### Density and mean nearest-neighbour distance of crystals of space group P4/mmm that contain copper

The table below lists the density and mean nearest-neighbour distance of 9 crystals of space group P4/mmm that contain copper, calculated with CHGNet 0.3.0 in the chgnet package.

| crystal | density (g/cm³) | mean nearest-neighbour distance (Å) |
|---|---|---|
| SrCuO2 | 5.604 | 2.1369 |
| Ga2Cu | 6.902 | 2.5499 |
| LaTi2CuO6 | 5.517 | 2.0945 |
| CuPt | 15.435 | 2.6916 |
| MnCuO2 | 5.972 | 2.0944 |
| LaHf2CuO6 | 7.950 | 2.2013 |
| NiCu | 9.034 | 2.5002 |
| LaZr2CuO6 | 5.612 | 2.2310 |
| MgZnCu6 | 7.617 | 2.5945 |

A larger mean nearest-neighbour distance tends to come with a higher density in this table. It does not hold for SrCuO2 and MnCuO2. Here the crystal with the larger mean nearest-neighbour distance, SrCuO2 (2.1369 Å against 2.0944 Å), is also the one whose density is lower (5.604 g/cm³ against 5.972 g/cm³). Of all the crystals listed, CuPt comes out with the largest mean nearest-neighbour distance (2.6916 Å), while MnCuO2 has the smallest (2.0944 Å).